## Table of maximum zone-centre phonon frequency without LO shift, band gap and minimum optical phonon frequency for crystals of space group P-3m1

For 6 crystals of space group P-3m1 I computed maximum zone-centre phonon frequency without LO shift, band gap and minimum optical phonon frequency at the LDA level in VASP. The table gives the values.

\begin{tabular}{lrrr}
\hline
crystal & max. phonon at Γ, no LO shift (cm⁻¹) & band gap (eV) & min. optical phonon at Γ (cm⁻¹) \\
\hline
Mg3SeS2 & 372.5 & 1.9 & 115.3 \\
NiRu2 & 266.1 & 0.0 & 111.0 \\
Lu2O3 & 565.3 & 4.5 & 110.5 \\
Gd2SO2 & 446.4 & 1.8 & 108.4 \\
BaMg2Bi2 & 229.0 & 0.6 & 52.1 \\
HfSeS & 321.3 & 0.0 & 24.1 \\
\hline
\end{tabular}

As a rule, the band gap is larger where the maximum zone-centre phonon frequency without LO shift is higher, though not in every case. This does not hold for HfSeS and BaMg2Bi2. Although HfSeS has the higher maximum zone-centre phonon frequency without LO shift (321.3 cm⁻¹ against 229.0 cm⁻¹), its band gap of 0.0 eV is smaller than that of BaMg2Bi2, 0.6 eV.

Measured band gaps are usually larger than those calculated with LDA.